### Computed mean nearest-neighbour distance and surface energy for a set of films that contain silicon

The table below lists the mean nearest-neighbour distance and surface energy of 16 films that contain silicon. All values were calculated with PET-MAD-S 1.6 in UPET 0.3.1.

```
crystal           crystal structure    film  mean nearest-neighbour distance (Å)  surface energy (J/m²)
ZrPtSi2(010)                 Pmn2_1  11.5 Å                                2.543                  1.767
HfSiC2(11-20)                   R3m   8.3 Å                                1.922                  1.628
Si2GeC(100)                  Pmn2_1   4.9 Å                                1.974                  1.009
SrPtSi(001)                   P2_13   6.5 Å                                2.537                  1.156
Ni4SiGe(100)                 Pmn2_1   5.6 Å                                2.315                  1.953
Y2AlSi2(100)                   Immm   8.1 Å                                2.669                  1.444
TiTa2Si4Ge2(001)               C222  20.1 Å                                2.582                  2.376
WSiGe(001)                     Cmcm   9.3 Å                                2.556                  1.704
TiPtSi2(100)                 Pmn2_1   5.3 Å                                2.447                  1.637
W2SiGe3(010)                   Amm2   7.0 Å                                2.588                  1.682
ZrTiSi4(010)                 P2_1/m   7.3 Å                                2.482                  1.742
PdPtSiGe(010)                Pmc2_1   6.1 Å                                2.413                  1.603
VSi2(11-20)                  P6_222   9.8 Å                                2.446                  2.416
SiS2(110)                     I-42d  13.6 Å                                2.097                  0.663
CaAl2Si2(11-20)               P-3m1   6.2 Å                                2.579                  1.056
BaSi2(110)                 I4_1/amd   6.6 Å                                2.654                  0.574
```

If we compare mean nearest-neighbour distance and surface energy, no consistent pattern emerges in this set. For TiPtSi2(100) the mean nearest-neighbour distance is 2.447 Å and for VSi2(11-20) it is 2.446 Å, almost the same value. The surface energy, on the other hand, is 1.637 J/m² for TiPtSi2(100) and 2.416 J/m² for VSi2(11-20). Among these crystals, the mean nearest-neighbour distance is largest for Y2AlSi2(100) and smallest for HfSiC2(11-20), with values of 2.669 Å and 1.922 Å respectively.